Computed Fermi velocities across crystals of space group P-6m2

This section collects Fermi velocities for 19 crystals of space group P-6m2. The values are results of r2SCAN calculations carried out with VASP 6.6.1. Structural relaxation had been done separately, with PBEsol, prior to the calculations reported here. The mean atomic mass requires no calculation of the crystal. It is obtained from the formula alone.

```
crystal	mean Fermi velocity (×10⁵ m/s)	mean atomic mass (u)
AgAu2Bi	8.90	177.70
InAgAu2	10.88	154.16
Pt2SbAs	7.06	146.71
TaWN2	5.70	98.20
CuRu3	5.35	91.69
Co2BiP	5.29	89.45
NbMoAs2	4.06	84.67
Ti2SiPb	3.17	82.75
Mn2SbAs	4.84	76.64
ZrWN2	5.99	75.77
NbWCN	5.12	75.69
TiTaSi2	7.29	71.25
Co2SbP	4.81	67.65
TaVC2	4.70	63.98
Co2AsP	5.21	55.94
NbMoN2	4.00	54.22
Sc2V	3.35	46.95
NbVCN	4.71	42.47
ZnGeN2	3.13	41.51
```

The Fermi velocity ranges from 3.13 ×10⁵ m/s for ZnGeN2 to 10.88 ×10⁵ m/s for InAgAu2. There is a general tendency for the mean atomic mass to be higher in crystals whose Fermi velocity is higher. Against this trend, Co2AsP has a higher Fermi velocity than Ti2SiPb (5.21 ×10⁵ m/s versus 3.17 ×10⁵ m/s), and still the mean atomic mass of Co2AsP is lower: 55.94 u against 82.75 u. For Co2AsP 5.21 ×10⁵ m/s, Co2SbP 4.81 ×10⁵ m/s, Co2BiP 5.29 ×10⁵ m/s, where a single element is exchanged for heavier members of its group, the Fermi velocity shows no steady trend.